## Table of lattice parameter a and basal-plane Drude plasma energy, crystals of space group I4/mmm that contain germanium

The table lists 14 crystals of space group I4/mmm that contain germanium with their lattice parameter a and basal-plane Drude plasma energy, calculated with PBEsol in the unnamed plane-wave code.

```
crystal   a (Å)  basal-plane Drude plasma energy (eV)
MoGe2      3.30                                 2.198
TiVGe      3.56                                 3.977
NbGe3      3.85                                 6.196
Pt2Ge      3.95                                 5.825
LaCo2Ge2   4.01                                 3.005
CaNi2Ge2   4.03                                 5.320
CaCu2Ge2   4.09                                 5.456
SrNi2Ge2   4.12                                 5.255
LaRh2Ge2   4.15                                 3.187
CaAg2Ge2   4.29                                 4.998
SrPd2Ge2   4.36                                 5.335
LaAu2Ge2   4.41                                 4.631
SrAg2Ge2   4.42                                 4.918
SrGe4      4.88                                 7.614
```

The highest basal-plane Drude plasma energy in the table is found for SrGe4 (7.614 eV), the lowest for MoGe2 (2.198 eV). The basal-plane Drude plasma energy is of no clear help in judging the lattice parameter a for these crystals. Mean basal-plane Drude plasma energy: 3.608 eV for the 3 crystals that contain lanthanum, 5.190 eV for all others.